The band gaps of 12 crystals that contain chlorine were obtained from PBE calculations performed with VASP 6.6.1 and are collected in the table. Structural relaxation had been performed with PBEsol before the calculations reported here. The mean atomic mass was determined from the formula of each crystal, not from the calculations.

| crystal | structure | mean atomic mass (u) | band gap (eV) |
|---|---|---|---|
| Ca2ClF3 | R3m | 28.77 | 6.1 |
| Li3AgCl4 | R-3m | 33.81 | 3.3 |
| CaCoCl5 | C2/c | 39.47 | 0.0 |
| TiCl2 | fluorite | 39.59 | 1.0 |
| Mn2PCl | R-3m | 44.08 | 0.0 |
| CaTiAsCl | Pmm2 | 49.58 | 0.0 |
| Li2AuCl3 | P-3m1 | 52.87 | 1.5 |
| K2Cu2Br3Cl3 | Cm | 55.14 | 0.0 |
| CsKInAgCl6 | P4_2/mmc | 60.74 | 0.2 |
| MgTlCl3 | P6_3/mmc | 67.01 | 4.4 |
| Cu2AuCl3 | P-3m1 | 71.74 | 0.0 |
| Cs3Rb3IBr2Cl3 | Cmm2 | 87.35 | 4.3 |

No systematic dependence of the band gap on the mean atomic mass can be discerned from these data.